Band gap, effective electron mass and effective hole mass of crystals of three elements from calculation

The band gap, effective electron mass and effective hole mass shown in the table for 6 crystals of three elements are not measured but computed, using RPBE as implemented in GPAW. The structures used here were not relaxed with the same method but had been relaxed beforehand with LDA.

| crystal | structure | band gap (eV) | electron mass (mₑ) | hole mass (mₑ) |
|---|---|---|---|---|
| Rb4BrCl3 | Pmmm | 5.21 | 0.4 | 1.08 |
| AlIn3O6 | R3 | 2.09 | 0.2 | 2.85 |
| Si2CO6 | C2 | 6.70 | 0.5 | 2.78 |
| MgZn2Se3 | Imm2 | 2.03 | 0.1 | 0.34 |
| Cs4BrCl3 | Pmmm | 5.04 | 0.5 | 1.17 |
| MgZn2O3 | Imm2 | 1.66 | 0.3 | 0.73 |

Crystals with a larger effective electron mass tend to have a larger band gap as well, although this is a tendency rather than a strict rule. A counterexample is provided by Cs4BrCl3, whose effective electron mass of 0.5 mₑ is larger than the 0.4 mₑ of Rb4BrCl3, while its band gap (5.04 eV) is nevertheless smaller than the 5.21 eV of Rb4BrCl3.